**Films with (001) faces: work function, mean nearest-neighbour distance and surface energy**

This table gives work function, mean nearest-neighbour distance and surface energy for 7 films with (001) faces. They were computed in SIESTA at the WC level.

```
crystal       crystal structure    film  work function (eV)  mean nearest-neighbour distance (Å)  surface energy (J/m²)
VNi2(001)                  Immm  11.3 Å               4.459                               2.4739                  3.405
NiCu2(001)                 Immm  11.2 Å               4.479                               2.4530                  2.398
Co2SiGe(001)               P2_1   9.0 Å               4.419                               2.2826                  2.240
NiCu(001)                P4/nmm   7.0 Å               4.539                               2.4482                  2.197
TiAl2(001)             I4_1/amd  12.1 Å               4.055                               2.7224                  1.837
NiGe(001)                  Pnma   8.5 Å               4.403                               2.3473                  1.764
SrSi2(001)               P4_332   9.7 Å               3.358                               2.6456                  0.986
```

Crystals with a larger work function mostly have a higher surface energy as well. The tendency does not hold for NiCu(001) and VNi2(001). Although the work function of NiCu(001), 4.539 eV, is larger than that of VNi2(001), 4.459 eV, its surface energy of 2.197 J/m² is lower than the 3.405 J/m² of VNi2(001). Averaged over the 4 crystals that contain nickel, the surface energy is 2.441 J/m². For the rest it is 1.688 J/m². VNi2(001) and NiCu2(001) have nearly the same work function, 4.459 eV and 4.479 eV, but clearly different surface energies, 3.405 J/m² and 2.398 J/m².